### Exercise on crystals of 5 elements: band gaps

For this exercise we calculated the band gaps of 13 crystals of 5 elements with mBJ, using VASP 6.6.1, and collected the results in the table. Before the calculations, all structures were relaxed with a different method, PBE. The mean atomic mass is included for comparison. It is taken from the formula and does not depend on the calculations.

| crystal | structure | mean atomic mass (u) | band gap (eV) |
|---|---|---|---|
| NaZnP2HO7 | P-1 | 21.9 | 7.19 |
| Na2AlInSi4O12 | C2 | 24.6 | 6.36 |
| ScAl2GaSiO8 | Cm | 25.0 | 5.30 |
| Li4AlGa2InO8 | C2 | 27.3 | 4.82 |
| ScAl4GaIn2N8 | Cm | 35.3 | 2.88 |
| CsKNaScF6 | Pmmm | 35.4 | 5.88 |
| NaLiTaNbO6 | R3 | 40.0 | 4.07 |
| ZrSi2GeSn2N8 | Pm | 40.7 | 2.21 |
| BaSrPb2S4O16 | Pm | 42.6 | 6.17 |
| ZnGa2Cd2GeO8 | Cm | 45.0 | 2.34 |
| SrTiSnPbO6 | P4/nmm | 55.7 | 2.78 |
| BaTeCNCl | P2_1/m | 65.3 | 3.32 |
| AlGa2InSb2As2 | Cm | 84.3 | 0.51 |

Crystals with a larger band gap mostly have a lower mean atomic mass, although this is a tendency rather than a strict rule. A counterexample is found in BaSrPb2S4O16 and ScAl4GaIn2N8: 6.17 eV against 2.88 eV in band gap, so BaSrPb2S4O16 has the larger band gap, but 42.6 u against 35.3 u in mean atomic mass, so its mean atomic mass is higher. No crystal in the table exceeds NaZnP2HO7 in band gap (7.19 eV), and none falls below AlGa2InSb2As2 (0.51 eV).